## Distance to the site's neighbours and change in volume per atom across point defects in crystals that contain germanium

For 10 point defects in crystals that contain germanium we now have distance to the site's neighbours and change in volume per atom, calculated at the LDA level in CP2K 2026.2. They are all in the table.

| crystal | crystal structure | defect | mean distance to neighbours (Å) | change in volume (%) |
|---|---|---|---|---|
| Ge | P6_3/mmc | N-doped, cell of 48 atoms | 2.088 | −2.2 |
| Si6Ge5C | Cm | 6.67% P | 2.289 | −1.1 |
| Si3Ge | Pmm2 | 11.1% Ga | 2.394 | 1.3 |
| Si5Ge2 | Imm2 | As-doped, cell of 28 atoms | 2.411 | −0.2 |
| Si4Ge5Sn | I-4m2 | 12.5% Al | 2.429 | 1.1 |
| Si3Ge6SnPb2 | P31m | In-doped, cell of 36 atoms | 2.547 | −0.5 |
| CdGeAs2 | Aem2 | 12.5% Sb | 2.651 | 1.7 |
| GeBiSbTe4 | R3m | Al-doped, cell of 28 atoms | 2.767 | −0.6 |
| GeSn4Se5S5 | P3m1 | 8.33% Bi | 2.794 | 0.4 |
| Ge2As2Te5 | P-3m1 | 25% Si | 2.861 | −1.7 |

Ge2As2Te5 with 25% Si comes out with the largest distance to the site's neighbours, 2.861 Å. The smallest distance to the site's neighbours belongs to N-doped Ge, at 2.088 Å. Sorting by change in volume per atom leaves the distance to the site's neighbours column without any clear trend. On average, the distance to the site's neighbours is 2.414 Å for the 5 crystals that contain silicon and 2.632 Å for the others.